The following table gives calculated effective hole mass and volume per atom for 11 crystals that contain iodine. The calculations used GFN1-xTB and were carried out in tblite 0.8.0. Unlike the other columns, the mean atomic mass needs no calculation, since the formula alone determines it.

| crystal | structure | hole mass (mₑ) | volume per atom (Å³) | mean atomic mass (u) |
|---|---|---|---|---|
| CuAgHgI4 | P222 | 1.6 | 36.30 | 125.66 |
| Cu2IBr | Pmc2_1 | 1.5 | 27.16 | 83.47 |
| Cu3I2Br | Cm | 1.0 | 28.05 | 87.39 |
| CdAg2I4 | I-42m | 0.9 | 37.90 | 119.39 |
| CdCu2I4 | I-42m | 0.9 | 33.39 | 106.73 |
| Cd2Cu3AgI8 | C2 | 0.9 | 34.31 | 109.89 |
| CdCuAgI4 | I-4 | 0.8 | 35.36 | 113.06 |
| CuI | zinc blende | 0.8 | 29.68 | 95.22 |
| CuAg3I4 | P-43m | 0.7 | 34.26 | 111.84 |
| AgI | zinc blende | 0.6 | 35.97 | 117.39 |
| Ag2ICl | R-3m | 0.5 | 25.21 | 94.52 |

In this table, effective hole mass and volume per atom show no clear relation to each other.